### Calculated maximum atomic spin moment, density of states near the Fermi level and work function across films with (111) faces

The unnamed code was used to compute the maximum atomic spin moment, density of states near the Fermi level and work function of 6 films with (111) faces with r2SCAN. The table collects the results. The structures themselves were not relaxed here. That was done before, with PBE.

```
crystal	crystal structure	film	max. spin moment of an atom (μB)	DOS within 0.2 eV of the Fermi level (states/eV per atom)	work function (eV)
MnNi6Pt(111)	–	8 Å, Mn at the surface	3.9	0.9	5.0
Fe3Ge(111)	Cu3Au type	4.2 Å	2.8	1.2	4.6
GaFe3(111)	Cu3Au type	8.4 Å	2.9	0.7	4.7
MnPt3(111)	Cu3Au type	6.8 Å	4.3	0.8	5.2
FeNi6Pt(111)	–	8 Å, Fe at the surface	3.3	0.8	5.1
Ni3Pt(111)	Cu3Au type	8.4 Å	1.0	0.9	4.8
```

As a rule, the work function goes up with the maximum atomic spin moment. It is a tendency, not a law. The tendency does not hold for MnNi6Pt(111) and FeNi6Pt(111). With 3.9 μB against 3.3 μB, MnNi6Pt(111) has the larger maximum atomic spin moment, but with 5.0 eV against 5.1 eV, its work function is smaller. At the top for maximum atomic spin moment stands MnPt3(111), with 4.3 μB. At the bottom stands Ni3Pt(111), with 1.0 μB.